Calculated surface energy, mean nearest-neighbour distance and density of states near the Fermi level of films with (001) faces that contain arsenic

Below, 11 films with (001) faces that contain arsenic are listed together with their surface energy, mean nearest-neighbour distance and density of states near the Fermi level. All values were computed in VASP with PBEsol.

```
crystal          crystal structure    film  surface energy (J/m²)  mean nearest-neighbour distance (Å)  DOS within 0.2 eV of the Fermi level (states/eV per atom)
NiAs2(001)                    Pnnm   7.1 Å                   1.24                               2.2651                                                      0.551
CuAsS(001)                    Pnma  10.7 Å                   1.06                               2.2171                                                      0.430
Na2CdFeAs2(001)              P-4m2  14.4 Å                   0.23                               2.7731                                                      0.729
ZrNi4As2(001)             P4_2/mnm   9.3 Å                   1.89                               2.3740                                                      0.820
LuNi4As2(001)             P4_2/mnm   7.4 Å                   1.82                               2.3846                                                      0.895
Fe2As(001)                  P4/nmm  11.6 Å                   1.05                               2.3845                                                      0.861
InAs(001)                rock salt  11.3 Å                   0.39                               2.7708                                                      0.503
MgCuAs(001)                 P4/nmm  18.7 Å                   0.66                               2.5870                                                      0.082
PdPtAs4(001)                P2_1/c   9.0 Å                   1.11                               2.4372                                                      0.422
PrAs(001)                rock salt   5.9 Å                   0.77                               2.9104                                                      4.347
LiCoAs(001)                 P4/nmm  18.2 Å                   0.43                               2.4331                                                      0.755
```

A larger mean nearest-neighbour distance is, for most entries, accompanied by a lower surface energy. Compared with CuAsS(001), LuNi4As2(001) combines a larger mean nearest-neighbour distance (2.3846 Å versus 2.2171 Å) with a higher surface energy (1.82 J/m² versus 1.06 J/m²), contrary to the tendency stated above.